## Calculated elastic constant C11 and density for crystals of space group I-42d

The table lists elastic constant C11 and density for 6 crystals of space group I-42d. All values were calculated with optB88-vdW in CP2K.

| crystal | C11 (GPa) | density (g/cm³) |
|---|---|---|
| AgAsN2 | 170.33 | 6.51 |
| AlGaBi2 | 54.70 | 6.34 |
| CdPbAs2 | 54.88 | 6.20 |
| InCuTe2 | 58.38 | 5.63 |
| CdGeAs2 | 75.91 | 5.19 |
| ZnGeP2 | 116.31 | 3.99 |

In this set, the elastic constant C11 does not follow the density in any clear way. At the top of the density range is AgAsN2, with 6.51 g/cm³. At the bottom is ZnGeP2, with 3.99 g/cm³.